Listed here are 13 crystals that contain cadmium with their mean nearest-neighbour distance and density. The values were calculated with PET-MAD-S 1.6, using UPET. Unlike the other columns, the mean atomic mass comes from the formula rather than from the calculations.

```
crystal	mean atomic mass (u)	mean nearest-neighbour distance (Å)	density (g/cm³)
RbCdH2I3O (Cc)	75	2.12	4.0
CdGePbS4 (I-4)	74	2.36	4.4
Zn6CdHgS8 (P3m1)	60	2.37	4.7
CdCN2 (R-3m)	38	1.51	4.8
Mg2Cd3Te5 (R3m)	102	2.81	4.9
CdN4 (C2/m)	34	1.52	5.1
In2CdSe4 (Ama2)	94	2.59	5.3
MgCd5Te6 (P3m1)	113	2.83	5.3
CdP (Pbca)	72	2.39	5.5
Cd3PbTe4 (R3m)	132	2.87	5.8
ZnCdHg2S4 (Cm)	88	2.44	6.1
AlGa2Cd3Bi3Te3 (Cm)	126	2.74	6.2
La2CdPd2 (P4/mbm)	121	2.96	8.1
```

There is a general tendency for the mean atomic mass to be higher in crystals with a larger mean nearest-neighbour distance. One exception is Zn6CdHgS8: its mean nearest-neighbour distance of 2.37 Å is larger than the 2.12 Å of RbCdH2I3O, but its mean atomic mass, 60 u, is lower than that of RbCdH2I3O, 75 u. At one end of the range stands La2CdPd2, with a mean nearest-neighbour distance of 2.96 Å. At the other stands CdCN2, with 1.51 Å.